The table holds 6 point defects in crystals that contain sulfur. It lists their maximum shift of a host atom, maximum gap near the Fermi level and outward shift of the neighbours. The unnamed code was used to compute these with rVV10.

```
crystal     crystal structure                                             defect  max. shift of a host atom (Å)  max. gap near the Fermi level (eV)  mean outward shift of neighbours (Å)
Hf5Se9S                  P3m1                 Se-on-S antisite, cell of 60 atoms                           0.04                                 0.4                                   0.0
Ge3SnSe2S2                 Pm  Ge-on-Se antisite (site 1 of 3), cell of 32 atoms                           0.23                                 0.5                                   0.0
CdSn5S6                    Pm   S-on-Sn antisite (site 3 of 5), cell of 24 atoms                           0.40                                 0.3                                   0.2
P2S7                      P-1          S vacancy (site 1 of 7), cell of 35 atoms                           0.44                                 1.3                                  −0.1
SbAsS3                   C2/m                 S-on-As antisite, cell of 30 atoms                           0.64                                 0.6                                   0.2
In2SiS3                   P-1   S-on-In antisite (1-fold site), cell of 36 atoms                           1.49                                 1.0                                  −1.1
```

The S vacancy in P2S7 has the largest maximum gap near the Fermi level in the table, at 1.3 eV. The S-on-Sn antisite in CdSn5S6 has the smallest, at 0.3 eV. Crystals with a larger outward shift of the neighbours mostly have a smaller maximum gap near the Fermi level. This is a tendency, not a strict rule. An exception: the S-on-As antisite in SbAsS3 has an outward shift of the neighbours of 0.2 Å, above the 0.0 Å of the Se-on-S antisite in Hf5Se9S. Its maximum gap near the Fermi level, 0.6 eV, is larger than the 0.4 eV of the Se-on-S antisite in Hf5Se9S.